Results for crystals with the zinc-blende structure: bulk moduli

We calculated bulk moduli for 9 crystals with the zinc-blende structure. The method was LAK and the program was VASP 6.6.1. The results are collected in the table below. One column needs no calculation at all. The mean atomic mass comes straight from the chemical formula.

| crystal | bulk modulus (GPa) | mean atomic mass (u) |
|---|---|---|
| HgS | 53 | 116.3 |
| InSb | 38 | 118.3 |
| SiGe | 81 | 50.4 |
| InAs | 52 | 94.9 |
| SiC | 220 | 20.0 |
| BAs | 136 | 42.9 |
| HfC | 165 | 95.3 |
| AlSb | 52 | 74.4 |
| CdS | 58 | 72.2 |

Compare the columns for mean atomic mass and bulk modulus. Where the mean atomic mass is higher, the bulk modulus is mostly lower. HfC and CdS go against this tendency. HfC has the higher mean atomic mass of the two (95.3 u and 72.2 u), but its bulk modulus of 165 GPa is higher than that of CdS, which is 58 GPa. For the bulk modulus, the two ends of the range are SiC and InSb. SiC sits at the top with 220 GPa, and InSb sits at the bottom with 38 GPa.